Point defects in crystals that contain boron: defect formation energy and outward shift of the neighbours

Calculated values (MACE-MPA-0, MACE) of the defect formation energy and outward shift of the neighbours are listed for 13 point defects in crystals that contain boron.

| crystal | crystal structure | defect | defect formation energy (eV) | mean outward shift of neighbours (Å) |
|---|---|---|---|---|
| Ta2BP | R-3m | Ta vacancy, cell of 27 atoms | 3.8 | 0.00 |
| AlB2N3 | Cm | N vacancy (next to 1 B), cell of 29 atoms | 4.3 | −0.17 |
| CoNiB2 | Amm2 | B vacancy (site 2 of 2), cell of 23 atoms | 0.4 | −0.05 |
| TaVBe2B2 | P-6m2 | B vacancy, cell of 23 atoms | 2.7 | −0.06 |
| Fe2CoNiB2 | Fmm2 | Co vacancy, cell of 35 atoms | 1.6 | −0.03 |
| Al2InBSb4 | Pmm2 | Sb vacancy (next to 2 Al and 2 B), cell of 31 atoms | 2.0 | 0.16 |
| Fe3CoB2 | Fmm2 | Fe-on-Co antisite, +1.6% biaxial strain in the (010) plane, cell of 24 atoms | 0.0 | 0.00 |
| YB2 | P6/mmm | B vacancy, cell of 23 atoms | 1.5 | 0.23 |
| ScBAs2 | Cm | Sc vacancy (12-fold site), cell of 35 atoms | 2.9 | 0.06 |
| NdB6 | Pm-3m | Nd vacancy, cell of 27 atoms | 0.6 | 0.00 |
| Mn2Co21B6 | Fm-3m | Mn-on-Co antisite (14-fold site), cell of 29 atoms | 0.0 | 0.04 |
| GaB5As6 | Cm | Ga-on-B antisite (site 4 of 5), cell of 36 atoms | 0.8 | 0.23 |
| RhB | NiAs type | Rh vacancy, cell of 31 atoms | 1.6 | 0.07 |

Of the crystals, 4 contain cobalt. Their mean defect formation energy is 0.5 eV, against 2.2 eV for the others. There is no clear relation between the outward shift of the neighbours and the defect formation energy of these crystals.